### Table of change in volume per atom, maximum gap near the Fermi level and distance to the site's neighbours for point defects in crystals that contain vanadium

Below are 10 point defects in crystals that contain vanadium. For each, the table gives change in volume per atom, maximum gap near the Fermi level and distance to the site's neighbours as calculated with PBEsol in the unnamed code.

| crystal | crystal structure | defect | change in volume (%) | max. gap near the Fermi level (eV) | mean distance to neighbours (Å) |
|---|---|---|---|---|---|
| Ba3V2O8 | R-3m | 12.5% P | 12.81 | 1.44 | 2.25 |
| ScVO4 | I4_1/a | 25% Pb | 4.74 | 2.20 | 2.06 |
| LuVO4 | I4_1/a | 3.12% Se | 3.11 | 1.20 | 2.22 |
| V2O5 | C2/c | Sn-doped, cell of 42 atoms | 2.44 | 1.49 | 2.01 |
| Ta3VO10 | Amm2 | Hf-doped, cell of 42 atoms | 2.34 | 1.79 | 2.01 |
| VTlO3 | Pbcm | P-doped, cell of 40 atoms | 2.09 | 0.95 | 2.24 |
| YVO4 | I4_1/a | Ta-doped, cell of 24 atoms | 1.57 | 2.83 | 1.86 |
| VFeBi | half-Heusler | Ta-doped, cell of 24 atoms | 1.11 | 0.29 | 2.56 |
| MgV2O6 | Amm2 | P-doped, cell of 36 atoms | 0.32 | 0.80 | 2.15 |
| BiVO4 | I4_1/a | Ti-doped, cell of 24 atoms | −0.64 | 1.90 | 1.84 |

Maximum gap near the Fermi level and distance to the site's neighbours tend to move in opposite directions. Where the maximum gap near the Fermi level is larger, the distance to the site's neighbours is mostly smaller. Ba3V2O8 with 12.5% P goes against this: its maximum gap near the Fermi level is larger than that of P-doped MgV2O6 (1.44 eV against 0.80 eV), yet its distance to the site's neighbours is larger (2.25 Å against 2.15 Å). The largest maximum gap near the Fermi level is that of Ta-doped YVO4, at 2.83 eV. The smallest maximum gap near the Fermi level is that of Ta-doped VFeBi, at 0.29 eV.